# Films with (100) faces: electron affinity, minimum direct gap and ionisation energy

This table covers 16 films with (100) faces. It shows electron affinity, minimum direct gap and ionisation energy. These were computed with WC, using GPAW 26.7.0. The atomic positions and cells were first relaxed with r2SCAN.

```
crystal,crystal structure,film,electron affinity (eV),minimum direct gap (eV),ionisation energy (eV)
P3N5(100),Imm2,5.2 Å,4.5,1.46,5.388
AlInAsP(100),Pmn2_1,10.2 Å,4.3,1.08,5.345
BaH2(100),Pnma,9.9 Å,2.1,2.98,4.714
Al4InSb4P(100),I-4,9.6 Å,4.3,0.63,4.777
GaTlSe2(100),I4/mcm,11.9 Å,4.9,0.66,5.594
MgZn2Te3(100),Imm2,8.7 Å,3.4,2.05,5.436
In2AgAsSe2(100),I-4m2,4.3 Å,4.3,0.28,4.604
TiO2(100),rutile,4.6 Å,4.7,3.23,7.952
RbO(100),Immm,8.3 Å,0.9,1.00,1.925
MgHg2Te3(100),I-4m2,9.2 Å,4.2,1.02,5.186
Cd2TeSe(100),P4/nmm,8.3 Å,3.9,0.98,4.856
SiGeO4(100),Cmmm,9.1 Å,5.3,2.46,7.758
Ag2S3(100),Fdd2,6.0 Å,4.7,1.05,5.521
Ga2In3As5(100),Imm2,8.4 Å,3.8,1.07,4.904
Ga3In2Sb5(100),Imm2,6.7 Å,4.3,0.45,4.586
TiWO5(100),Pmn2_1,7.6 Å,5.0,2.26,7.054
```

Ionisation energy and electron affinity tend to go together. Where the ionisation energy is higher, the electron affinity is usually larger too. MgZn2Te3(100) and Al4InSb4P(100) are one exception. The ionisation energy of MgZn2Te3(100) is higher (5.436 eV against 4.777 eV). But its electron affinity is smaller (3.4 eV against 4.3 eV). Compare BaH2(100) and Al4InSb4P(100). The ionisation energy is almost equal (4.714 eV, 4.777 eV). The electron affinity is not (2.1 eV, 4.3 eV). The electron affinity ranges from 0.9 eV for RbO(100) to 5.3 eV for SiGeO4(100).